### Computed band gaps of crystals of two elements

I ran PBE+U calculations in FLEUR for 9 crystals of two elements, and the table gives their band gaps. For the structures, I used the result of a relaxation with PBE done before these runs. I did not calculate the mean atomic mass. It comes directly from the chemical formula.

```
crystal          band gap (eV)  mean atomic mass (u)
SnO (rock salt)           0.00                 67.35
CdO (rock salt)           0.00                 64.20
ZnO (rock salt)           0.74                 40.69
NiO (R-3m)                3.09                 37.35
CoF2 (rutile)             3.78                 32.31
NiF2 (rutile)             4.78                 32.23
VF2 (rutile)              1.85                 29.65
MgF2 (rutile)             6.88                 20.77
MgO (rock salt)           4.50                 20.15
```

Averaged over the 5 crystals that contain oxygen, the band gap is 1.67 eV. For the rest it is 4.32 eV. The mean atomic mass and the band gap tend to move in opposite directions in this set. The tendency does not hold for CoF2 and VF2. With 32.31 u against 29.65 u, CoF2 has the higher mean atomic mass, but its band gap, 3.78 eV, is larger than that of VF2, 1.85 eV.